Mean nearest-neighbour distance and minimum optical phonon frequency of crystals of space group I-42m

The table lists mean nearest-neighbour distance and minimum optical phonon frequency for 10 crystals of space group I-42m. All values were calculated with MACE-MPA-0 in MACE.

```
crystal,mean nearest-neighbour distance (Å),min. optical phonon at Γ (cm⁻¹)
BaNbAl2O6,2.037,-285.33
CaHfAl2O6,1.965,-241.44
LaLuAl2O6,2.003,-155.42
SrTi2PbO6,2.128,-154.42
SrCaZr2O6,2.202,-134.90
NbGa4Fe2WGe4,2.488,-40.14
HfAu4S4,2.510,-39.93
In2CdGeAs4,2.560,46.18
HfMnCu2S4,2.357,55.32
Li2ZnSnS4,2.403,92.66
```

- Where the minimum optical phonon frequency is higher, the mean nearest-neighbour distance is usually larger as well.
- Against this trend, the mean nearest-neighbour distance of HfMnCu2S4 (2.357 Å) is smaller than that of NbGa4Fe2WGe4 (2.488 Å), even though the minimum optical phonon frequency of HfMnCu2S4 (55.32 cm⁻¹) is higher than that of NbGa4Fe2WGe4 (-40.14 cm⁻¹).
- In2CdGeAs4 has the largest mean nearest-neighbour distance in the table, at 2.560 Å. CaHfAl2O6 has the smallest, at 1.965 Å.

In the phonon table, an imaginary frequency is listed as a negative value. Such a mode means that the structure is unstable as given.